# Calculated elastic constant C13, Young's modulus and elastic constant C11 of crystals of three elements

The table below lists the elastic constant C13, Young's modulus and elastic constant C11 of 10 crystals of three elements, calculated with PET-OMAD-S in UPET.

```
crystal    structure  C13 (GPa)  Young's modulus (GPa)  C11 (GPa)
KAgO          I4/mmm      15.66                  33.50       54.9
Bi3Sb2Te5       R-3m      46.33                  33.83       89.2
Hg3Te2S         P3m1      30.59                  34.84       65.5
Hg2SeS         P-4m2      48.24                  37.31       79.0
NaHgP         P6_3mc       6.99                  42.08       99.8
Na2PdC2        P-3m1      16.64                  57.07       48.2
GaAlP2          P3m1      39.11                 108.54      141.4
NbGeO4         I-4m2     101.24                 130.19      255.9
Al2AsN         P-4m2      89.23                 141.13      189.6
HfTi3B8       P6/mmm      93.85                 518.42      588.4
```

The Young's modulus and the elastic constant C11 broadly rise together. Crystals with a higher Young's modulus mostly also have a higher elastic constant C11. This does not hold for Na2PdC2 and Bi3Sb2Te5. Although the Young's modulus of Na2PdC2 is higher (57.07 GPa compared with 33.83 GPa), its elastic constant C11 is lower (48.2 GPa compared with 89.2 GPa).